Calculated effective hole mass and minimum direct gap of crystals of three elements

CP2K 2026.2 calculations with PBE+D3(BJ) gave the effective hole mass and minimum direct gap of the 15 crystals of three elements tabulated below. The structures used here are those relaxed with PBEsol.

```
crystal   structure  hole mass (mₑ)  minimum direct gap (eV)
Mg2P2O7        C2/m           2.201                     5.71
MgSe2O5        C2/c           1.946                     3.45
LuGaO3         C2/m           1.220                     2.88
Mg3Se2S      Cmc2_1           0.527                     2.69
SnSiO4           P2           4.389                     2.20
SiGe5N8       F-43m           0.716                     1.98
Al5As2P3         Cm           0.310                     1.88
AlGa4P5       I-4m2           0.237                     1.59
ZnCd5S6          R3           0.357                     1.30
Ga5As2P3         Cm           0.160                     1.22
Mg6AsP3        R-3m           0.436                     0.79
ZnCd7Te8       P3m1           0.178                     0.71
Li5PO         F-43m           0.284                     0.63
TlCu7O4        C2/m           0.358                     0.49
Li5AsO        F-43m           0.201                     0.42
```

A larger minimum direct gap tends to go with a larger effective hole mass. AlGa4P5 and TlCu7O4 run against the tendency. AlGa4P5 has the larger minimum direct gap, 1.59 eV against 0.49 eV, yet the smaller effective hole mass, 0.237 mₑ against 0.358 mₑ. The minimum direct gap averages 3.16 eV among the 4 crystals that contain magnesium and 1.39 eV among the others. Of these crystals, Mg2P2O7 has the largest minimum direct gap, at 5.71 eV, and Li5AsO the smallest minimum direct gap, at 0.42 eV.